### Table of formation energy, bulk modulus and minimum optical phonon frequency for crystals of four elements

Here we give the formation energy, bulk modulus and minimum optical phonon frequency of 16 crystals of four elements. The values come from PET-OMAD-S calculations in UPET 0.3.1. The calculations do not give the mean atomic mass. We obtain it from the formula.

| crystal | mean atomic mass (u) | formation energy (eV/atom) | bulk modulus (GPa) | min. optical phonon at Γ (cm⁻¹) |
|---|---|---|---|---|
| KTeCN (Pbcm) | 48.18 | -0.1240 | 12.32 | 42 |
| Al3Ga3Sb5As (P3m1) | 81.15 | -0.1384 | 51.14 | 30 |
| CdHg3Se2S2 (P3m1) | 117.03 | -0.2835 | 53.36 | 19 |
| Al3InSb2As2 (P-4m2) | 73.64 | -0.2013 | 53.78 | 53 |
| Sc2Pb2P2C (P-6m2) | 82.61 | -0.1366 | 55.28 | 42 |
| Al3GaSb2As2 (Fmm2) | 68.00 | -0.2324 | 56.71 | 72 |
| Zn2Hg2SeS3 (P3m1) | 88.39 | -0.4454 | 61.24 | 21 |
| CaHfCd2Sn4 (P4/mmm) | 114.78 | -0.3014 | 61.32 | 66 |
| Al2InAs2P (I-4m2) | 58.27 | -0.3748 | 67.42 | 58 |
| Sc6AlB2Sb (P4/mmm) | 44.01 | -0.5203 | 82.13 | 102 |
| Al2Ga2PN3 (Pm) | 33.30 | -0.7093 | 143.18 | 114 |
| PdPt3Si3Ge (Pm) | 106.07 | -0.6589 | 173.13 | 33 |
| YSc2In2N5 (R-3m) | 47.85 | -1.1192 | 178.18 | 83 |
| Ti2NbCN2 (Amm2) | 38.11 | -1.4560 | 256.12 | 133 |
| Nb2VCN2 (P3m1) | 46.13 | -0.9704 | 289.52 | 103 |
| Ta2V3MoC6 (P3m1) | 56.90 | -0.4583 | 301.20 | 68 |

- Crystals with a higher formation energy mostly have a lower bulk modulus. There are exceptions.
- Among the departures from this tendency is Ta2V3MoC6. Its formation energy of -0.4583 eV/atom exceeds the -0.7093 eV/atom of Al2Ga2PN3, whereas its bulk modulus (301.20 GPa) is higher than the 143.18 GPa found for Al2Ga2PN3.
- Sc2Pb2P2C and CdHg3Se2S2 also break the trend. The formation energy of Sc2Pb2P2C is higher, at -0.1366 eV/atom against -0.2835 eV/atom. But the bulk modulus of Sc2Pb2P2C is higher, at 55.28 GPa against 53.36 GPa.
- Group the crystals that contain carbon. There are 5 of them, with a mean bulk modulus of 182.89 GPa. The others average 89.24 GPa.
- The bulk modulus is highest for Ta2V3MoC6 (301.20 GPa) and lowest for KTeCN (12.32 GPa).